### Poisson's ratio, volume per atom, longitudinal speed of sound and elastic constant C44 of crystals that contain rhenium

This section treats 16 crystals that contain rhenium. The table gives their Poisson's ratio, volume per atom, longitudinal speed of sound and elastic constant C44, each computed with MACE-MPA-0 in MACE.

| crystal | Poisson's ratio | volume per atom (Å³) | longitudinal speed of sound (km/s) | C44 (GPa) |
|---|---|---|---|---|
| CsReS4 (I4_1/amd) | 0.3424 | 34.5 | 2.34 | 7.3 |
| NiReBi (half-Heusler) | 0.4455 | 18.4 | 3.22 | 9.0 |
| NiReSb (half-Heusler) | 0.4247 | 16.9 | 4.07 | 21.7 |
| ScTaZnRe (F-43m) | 0.3297 | 16.4 | 4.62 | 82.3 |
| MgTaZnRe (F-43m) | 0.3650 | 15.8 | 4.35 | 85.0 |
| NiReGe (half-Heusler) | 0.4362 | 15.0 | 4.43 | 39.0 |
| La2ReO5 (P4/n) | 0.3283 | 14.9 | 5.15 | 51.8 |
| TaCoRe (P3m1) | 0.3899 | 14.9 | 4.52 | 55.8 |
| AlRe3 (R-3m) | 0.3964 | 14.6 | 5.00 | 53.6 |
| CrRe2 (P-3m1) | 0.3754 | 14.2 | 4.40 | 45.4 |
| ReW2O9 (P-3m1) | 0.2699 | 14.1 | 7.18 | 183.7 |
| ReWO6 (P4/mmm) | 0.2669 | 14.0 | 7.26 | 63.4 |
| Ba2LiReO6 (Fm-3m) | 0.2979 | 14.0 | 4.37 | 53.6 |
| Re2MoO9 (P4/mmm) | 0.2722 | 13.8 | 7.62 | 59.3 |
| Ca2TiReO6 (Fm-3m) | 0.3360 | 12.1 | 7.08 | 49.2 |
| Ni4Re (I4/m) | 0.2916 | 11.7 | 5.93 | 157.2 |

- The Poisson's ratio spans a range from 0.2669 for ReWO6 to 0.4455 for NiReBi.
- The Poisson's ratio and the longitudinal speed of sound largely run against each other: where the Poisson's ratio is higher, the longitudinal speed of sound is usually lower.
- One exception concerns NiReGe and CsReS4: NiReGe has the higher Poisson's ratio, 0.4362 compared with 0.3424, but its longitudinal speed of sound, 4.43 km/s, is higher than the 2.34 km/s of CsReS4.
- The 6 crystals that contain oxygen have a mean Poisson's ratio of 0.2952, the others one of 0.3797.